Calculated density of states near the Fermi level and Fermi velocity are given for 11 crystals of space group R-3m, using rev-vdW-DF2 as implemented in VASP. All structures had previously been relaxed at the PBEsol level. Mean atomic masses follow directly from the chemical formulae and were not computed.

```
crystal  DOS within 0.2 eV of the Fermi level (states/eV per atom)  mean Fermi velocity (×10⁵ m/s)  mean atomic mass (u)
Sc                                                            1.85                           2.057                    45
Lu                                                            1.40                           2.808                   175
TiCuO2                                                        0.57                           2.990                    36
NiAg                                                          0.97                           3.281                    83
CoGe                                                          0.84                           3.434                    66
AlCo                                                          0.91                           3.499                    43
SrZrBi2                                                       0.26                           5.614                   149
SrZrAs2                                                       0.17                           5.876                    82
SrZrSb2                                                       0.24                           5.995                   106
TiTaC2                                                        0.30                           6.745                    63
Li                                                            0.50                           7.674                     7
```

Densities of states near the Fermi level range from 0.17 states/eV per atom for SrZrAs2 to 1.85 states/eV per atom for Sc. Crystals with a higher density of states near the Fermi level tend to have a lower Fermi velocity. Compared with SrZrAs2, Li has a higher density of states near the Fermi level (0.50 states/eV per atom versus 0.17 states/eV per atom) and yet a higher Fermi velocity (7.674 ×10⁵ m/s versus 5.876 ×10⁵ m/s). The series SrZrAs2 0.17 states/eV per atom, SrZrSb2 0.24 states/eV per atom, SrZrBi2 0.26 states/eV per atom shows density of states near the Fermi level growing with every step down the group. On average, density of states near the Fermi level is 0.22 states/eV per atom for the 3 crystals that contain zirconium and 0.92 states/eV per atom for the rest.